This table summarises the volumes per atom of 14 crystals of three elements. The values are not measured but were calculated with PBE in VASP. The mean atomic mass given in the table is not a result of the calculations but follows directly from the formula.

| crystal | structure | volume per atom (Å³) | mean atomic mass (u) |
|---|---|---|---|
| TbGaNi4 | P6/mmm | 14.26 | 77 |
| K2ClF | P4/mmm | 27.26 | 33 |
| Cu3SbS4 | I-42m | 20.02 | 55 |
| VTlO3 | R3m | 14.19 | 61 |
| Co6Pd14Bi7 | R-3 | 17.65 | 122 |
| Mn2NiAg | P4/mmm | 14.49 | 69 |
| InPt5Si | P4/mmm | 16.28 | 160 |
| YFe4Ge2 | Pnnm | 14.83 | 65 |
| LuAgO2 | R-3m | 14.24 | 79 |
| Ta4MnP | P4/mcc | 16.01 | 135 |
| Sc5Mn4Si6 | Immm | 16.14 | 41 |
| SrCu2As2 | Fmmm | 19.51 | 73 |
| CdNi3N | Pm-3m | 11.51 | 60 |
| Mg2Ni3P | R-3m | 12.99 | 43 |

- At the extremes of the table are K2ClF, whose volume per atom of 27.26 Å³ is the largest volume per atom listed, and CdNi3N, whose volume per atom of 11.51 Å³ is the smallest volume per atom.
- In these data, knowledge of the mean atomic mass gives little indication of the volume per atom.
- Of the crystals in the table, 4 contain nickel. Their mean volume per atom is 13.31 Å³, while that of the remaining crystals is 17.61 Å³.